### Results for crystals with the cubic perovskite structure: band gaps

For 7 crystals with the cubic perovskite structure, the band gaps were calculated with Elk 10.4.9 at the LDA+U level. The results are given in the table. All structures had been relaxed previously, using PBEsol. The mean atomic mass is not a result of the calculations but follows directly from the chemical formula.

| crystal | band gap (eV) | mean atomic mass (u) |
|---|---|---|
| KMgF3 | 6.931 | 24.1 |
| KZnF3 | 4.673 | 32.3 |
| KCdF3 | 2.802 | 41.7 |
| PbTiO3 | 1.853 | 60.6 |
| PbZrO3 | 2.313 | 69.3 |
| SnPbO3 | 1.215 | 74.8 |
| HfPbO3 | 2.373 | 86.7 |

Of all entries, KMgF3 has the largest band gap and SnPbO3 the smallest, with 6.931 eV and 1.215 eV respectively. Where the band gap is larger, the mean atomic mass is mostly lower. HfPbO3 goes against this: its band gap is larger than that of PbTiO3 (2.373 eV against 1.853 eV), yet its mean atomic mass is higher (86.7 u against 60.6 u).